For 10 crystals of space group Fd-3m, Young's modulus, Debye temperature and longitudinal speed of sound were calculated with PBEsol, using Quantum ESPRESSO 7.5. The table gives the results.

| crystal | Young's modulus (GPa) | elastic Debye temperature (K) | longitudinal speed of sound (km/s) |
|---|---|---|---|
| HfS2 | 75.3 | 265 | 3.780 |
| LiGa | 79.3 | 367 | 4.579 |
| Nb | 135.2 | 307 | 5.405 |
| WS2 | 145.5 | 347 | 4.523 |
| TaW | 236.7 | 287 | 4.563 |
| SnS2 | 67.2 | 289 | 4.216 |
| LiZn | 77.0 | 367 | 4.570 |
| Ta2Cd2O7 | 223.6 | 461 | 5.850 |
| LiAl | 86.5 | 586 | 7.375 |
| Nb2Cd2O7 | 206.8 | 512 | 6.537 |

Mostly, the longitudinal speed of sound is higher in crystals whose Debye temperature is higher. The tendency does not always hold. For LiZn, the Debye temperature is higher than for Nb (367 K against 307 K), and still its longitudinal speed of sound is lower (4.570 km/s against 5.405 km/s). LiAl has the highest longitudinal speed of sound in the table, 7.375 km/s. HfS2 has the lowest, 3.780 km/s.